## Crystals that contain phosphorus: density of states near the Fermi level, Fermi velocity, volume per atom and formation energy

The table holds 8 crystals that contain phosphorus. It lists their density of states near the Fermi level, Fermi velocity, volume per atom and formation energy. GPAW was used to compute these with PBE. Calculations of this kind do not show whether all of these crystals can be made. Some exist only on paper.

```
crystal  structure  DOS within 0.2 eV of the Fermi level (states/eV per atom)  mean Fermi velocity (×10⁵ m/s)  volume per atom (Å³)  formation energy (eV/atom)
SnPbBiP        R3m                                                       0.41                           7.027                  34.7                        0.22
SnPbSbP        R3m                                                       0.42                           7.089                  33.5                        0.19
Ni2PI        P-6m2                                                       0.82                           3.374                  17.2                       −0.03
Ta2AsP       P-6m2                                                       0.16                           3.783                  16.8                       −0.75
TaNbP2        Imm2                                                       0.18                           3.389                  16.0                       −1.00
HfVP2         Imm2                                                       0.74                           2.105                  15.9                       −0.92
TaVAsP        Imm2                                                       0.34                           2.599                  15.7                       −0.65
Zr2PN         R-3m                                                       0.28                           3.877                  15.1                       −1.46
```

Of all crystals here, SnPbBiP has the largest volume per atom. Its value is 34.7 Å³. The smallest volume per atom is that of Zr2PN, at 15.1 Å³. The formation energy mostly grows with the volume per atom. A few crystals may break this pattern. An exception: TaNbP2 has a volume per atom of 16.0 Å³, above the 15.7 Å³ of TaVAsP. Its formation energy, −1.00 eV/atom, is lower than the −0.65 eV/atom of TaVAsP. The 3 crystals that contain tantalum have a mean volume per atom of 16.2 Å³. The remaining crystals average 23.3 Å³.